The elastic constant C33 and transverse speed of sound listed here for 11 crystals that contain gallium are calculated values. We obtained them with PBE in VASP 6.6.1.

| crystal | structure | C33 (GPa) | transverse speed of sound (km/s) |
|---|---|---|---|
| GaAlN2 | R-3m | 559.0 | 5.35 |
| Al3GaO6 | R3 | 412.2 | 5.32 |
| AlGa2N3 | I-4m2 | 258.9 | 4.61 |
| YGaO3 | P6_3/mmc | 228.4 | 3.61 |
| ScGaN2 | P3m1 | 197.3 | 3.61 |
| AlGa2AsP2 | P3m1 | 152.3 | 3.47 |
| Ga3SbAs2 | P3m1 | 114.1 | 2.55 |
| Al3GaSb3As | R3m | 104.4 | 2.66 |
| AlGaIn2Sb4 | P-4m2 | 62.4 | 2.12 |
| Ga2CdS4 | I-4 | 54.4 | 2.37 |
| Ga2HgSe4 | I-4 | 47.6 | 1.79 |

The highest elastic constant C33 here is that of GaAlN2, 559.0 GPa, and the lowest is that of Ga2HgSe4, 47.6 GPa. Across the table, a higher elastic constant C33 tends to go with a higher transverse speed of sound.

Compare Ga3SbAs2 with Al3GaSb3As. Although Ga3SbAs2 has the higher elastic constant C33 (114.1 GPa, against 104.4 GPa), its transverse speed of sound of 2.55 km/s is lower than the 2.66 km/s of Al3GaSb3As. The mean elastic constant C33 is 338.4 GPa among the 3 crystals that contain nitrogen and 147.0 GPa among the others. Some of the crystals listed exist only on paper. Calculations like these do not show which of them can be made.